Computed minimum direct gaps of crystals that contain oxygen

The table covers 7 crystals that contain oxygen. Their minimum direct gaps were not measured but calculated, using PBEsol as implemented in GPAW 26.7.0. All crystal structures came from an earlier relaxation with r2SCAN. The mean atomic mass was worked out from the formula and was not part of the computed results. These calculations did not show whether all of these crystals can be made, and some of them exist only on paper.

| crystal | minimum direct gap (eV) | mean atomic mass (u) |
|---|---|---|
| CsScHf2O6 (Amm2) | 3.70 | 63.1 |
| NbAlPb2O6 (Amm2) | 1.36 | 63.0 |
| Ba2HgB2O6 (R-3m) | 1.69 | 53.9 |
| Sc2Cd3SnO8 (Cm) | 1.17 | 48.1 |
| Ag2CO3 (P2_1/m) | 1.13 | 46.0 |
| LaScSi2O7 (C2) | 4.82 | 32.0 |
| YNbSi2O8 (I-4m2) | 2.74 | 30.5 |

Of all entries, LaScSi2O7 had the largest minimum direct gap, at 4.82 eV, and Ag2CO3 the smallest, at 1.13 eV. The table showed no evident trend linking the mean atomic mass to the minimum direct gap.

The mean minimum direct gap was 3.23 eV for the 3 crystals that contain scandium and 1.73 eV for the rest. With almost equal mean atomic masses, 63.1 u for CsScHf2O6 and 63.0 u for NbAlPb2O6, the two crystals still differed clearly in minimum direct gap: 3.70 eV against 1.36 eV.